### Computed values of work function, mean nearest-neighbour distance, surface energy and density of states near the Fermi level for films with (100) faces

This table records the work function, mean nearest-neighbour distance, surface energy and density of states near the Fermi level calculated for 9 films with (100) faces. The unnamed code was used with PBE throughout.

| crystal | crystal structure | film | work function (eV) | mean nearest-neighbour distance (Å) | surface energy (J/m²) | DOS within 0.2 eV of the Fermi level (states/eV per atom) |
|---|---|---|---|---|---|---|
| VO2(100) | P4_2/mnm | 6.9 Å | 5.738 | 1.84 | 0.52 | 0.4 |
| Zr3Ta2C5(100) | R-3m | 8.4 Å | 4.590 | 2.14 | 4.01 | 0.5 |
| NiPdSi2(100) | Pmn2_1 | 8.5 Å | 4.695 | 2.31 | 1.50 | 0.4 |
| AlCu(100) | C2/m | 18.9 Å | 3.954 | 2.47 | 1.32 | 0.3 |
| La2AlGa3Ni2(100) | Cmmm | 4.2 Å | 3.418 | 2.53 | 1.18 | 1.1 |
| GaBi(100) | P4/nmm | 7.0 Å | 4.245 | 2.88 | 0.40 | 0.6 |
| LaScTe(100) | P4/nmm | 6.7 Å | 3.047 | 3.12 | 0.82 | 1.3 |
| YScPb(100) | I4/mmm | 9.0 Å | 3.476 | 3.14 | 1.14 | 1.5 |
| MgIn3(100) | I4/mmm | 6.9 Å | 3.975 | 3.24 | 0.45 | 0.6 |

Crystals with a larger work function mostly had a lower density of states near the Fermi level. One counterexample was Zr3Ta2C5(100), whose work function of 4.590 eV was larger than that of AlCu(100), at 3.954 eV. Its density of states near the Fermi level, 0.5 states/eV per atom, was nevertheless higher than the 0.3 states/eV per atom found for AlCu(100). The largest work function in the table, 5.738 eV, was found for VO2(100). The smallest, 3.047 eV, was found for LaScTe(100).